## Crystals that contain iridium: calculated density of states near the Fermi level, volume per atom and density

Calculations with PBEsol, carried out in GPAW, provide the density of states near the Fermi level, volume per atom and density of the 13 crystals that contain iridium listed below.

| crystal | DOS within 0.2 eV of the Fermi level (states/eV per atom) | volume per atom (Å³) | density (g/cm³) |
|---|---|---|---|
| TiIrO4 (Cmmm) | 0.371 | 10.5 | 8.00 |
| Co2NiIrGe4 (Pm) | 0.475 | 13.6 | 10.07 |
| CoNiIrSi6 (I4mm) | 0.284 | 13.6 | 6.49 |
| CoNiIrSi6 (P3m1) | 0.241 | 13.6 | 6.47 |
| NiIrSi (half-Heusler) | 0.813 | 13.8 | 11.16 |
| Cu2Ir2W3Mo (Pm) | 0.703 | 14.2 | 16.96 |
| TiIr (CsCl type) | 1.690 | 14.7 | 13.58 |
| Mn3Ir3Sn2 (P4mm) | 0.876 | 14.7 | 13.79 |
| Al7Ir (Cmmm) | 0.327 | 15.1 | 5.22 |
| TiIrGe2 (Pmn2_1) | 0.606 | 15.8 | 10.10 |
| Al4CuIr (P4/mmm) | 0.409 | 16.6 | 6.05 |
| LaIr2Si2 (I4/mmm) | 0.397 | 17.3 | 11.14 |
| IrSn (NiAs type) | 0.396 | 19.1 | 13.51 |

A tendency is apparent: where the density is higher, the density of states near the Fermi level is usually higher as well. This does not hold for TiIrO4 and Al4CuIr. The density is 8.00 g/cm³ for TiIrO4 and 6.05 g/cm³ for Al4CuIr, whereas the density of states near the Fermi level is 0.371 states/eV per atom for TiIrO4 and 0.409 states/eV per atom for Al4CuIr, so that the density of states near the Fermi level of TiIrO4 is lower. The density is nearly the same for TiIr and IrSn (13.58 g/cm³ and 13.51 g/cm³), but their densities of states near the Fermi level differ clearly, at 1.690 states/eV per atom and 0.396 states/eV per atom.